Table of distance to the site's neighbours and change in volume per atom across point defects in crystals that contain germanium

For 7 point defects in crystals that contain germanium we calculated the distance to the site's neighbours and change in volume per atom with PET-OMAD-S, using UPET. The results are collected in the table below.

```
crystal      crystal structure                      defect  mean distance to neighbours (Å)  change in volume (%)
Si4Ge3Sn4C5                 Pm                       10% P                           2.3302                   3.7
Si3GeSn2                  P3m1                      25% Bi                           2.8163                   3.4
WGe2                    I4/mmm                    11.1% Ta                           2.7225                   0.7
Si2GeC                    P3m1   N-doped, cell of 32 atoms                           2.0362                   0.4
Zn2SiGeN4                   Pc                      25% Al                           1.9229                  -0.3
PdPtGe                      Pm  Si-doped, cell of 27 atoms                           2.5618                  -0.4
Si7Ge                       Pm                     3.57% P                           2.3373                  -0.5
```

The change in volume per atom and the distance to the site's neighbours of these crystals do not follow each other in any clear way. The distance to the site's neighbours spans a range from 1.9229 Å for Zn2SiGeN4 with 25% Al up to 2.8163 Å for Si3GeSn2 with 25% Bi.